For 17 crystals of space group Cm that contain lead I calculated the band gap and formation energy with PBEsol in Quantum ESPRESSO. The results are in the table that follows.

```
crystal         band gap (eV)  formation energy (eV/atom)
GeSnPb5C5               0.000                      1.2338
Ge2Pb3C                 0.000                      0.7889
Si8GePb3                0.000                      0.3107
Si8GeSnPb2              0.000                      0.2512
AuHgPbSb2               0.000                      0.0372
AuHgPbAs2               0.000                      0.0312
Hg3PbTe4                0.598                     −0.1158
CdSnPbTe2Se             0.000                     −0.3402
Zn3PbTe2Se2             0.772                     −0.3847
CdSnPbTeSe2             0.000                     −0.4029
Cd2Sn2Pb2TeSe5          0.000                     −0.4377
Cd5PbTeSe5              1.046                     −0.4595
Cd5PbSe4S2              0.686                     −0.5125
Zn5PbSe4S2              0.827                     −0.5916
Mg2PbTe2Se              1.175                     −0.6718
Mg3PbTe2Se2             1.598                     −0.7992
ZrTiSnPb3O9             2.533                     −2.1437
```

GeSnPb5C5 has the highest formation energy in the table, at 1.2338 eV/atom, and ZrTiSnPb3O9 the lowest formation energy, at −2.1437 eV/atom. The data show an inverse link between band gap and formation energy, although some crystals may not follow it. I find that Hg3PbTe4 and Cd2Sn2Pb2TeSe5 break the tendency. Hg3PbTe4 has the larger band gap (0.598 eV to 0.000 eV), while its formation energy, −0.1158 eV/atom, is higher than that of Cd2Sn2Pb2TeSe5, −0.4377 eV/atom. Crystals that contain germanium (4 of them) average 0.6462 eV/atom in formation energy, while the remaining ones average −0.5224 eV/atom.